The table below gives the band gaps of 8 crystals of space group Cc, calculated with PBE0@PBE in GPAW. Keep in mind that the structures were not relaxed with the same method: the relaxation was done with PBEsol. The mean atomic mass in the table is not a calculated result. It follows directly from the chemical formula.

| crystal | band gap (eV) | mean atomic mass (u) |
|---|---|---|
| SiCO4 | 9.61 | 17.3 |
| Al2S3 | 4.68 | 30.0 |
| AlGa2N3 | 4.49 | 34.7 |
| ZnSiS3 | 4.29 | 37.9 |
| ZrSi2N4 | 3.80 | 29.1 |
| Na4SnO3 | 3.38 | 32.3 |
| Ga3AsP2 | 2.77 | 57.7 |
| Ga3As2N | 1.51 | 62.2 |

Compare band gap and mean atomic mass and you find that the larger the band gap, the lower the mean atomic mass, in most but not all cases. A counterexample is AlGa2N3, which has a larger band gap than ZrSi2N4 (4.49 eV against 3.80 eV) and still a mean atomic mass that is higher (34.7 u against 29.1 u). If we sort the table by band gap, SiCO4 comes out on top with 9.61 eV and Ga3As2N at the bottom with 1.51 eV. Among the crystals that contain silicon, of which there are 3, the band gap averages 5.90 eV. The rest of the table averages 3.37 eV.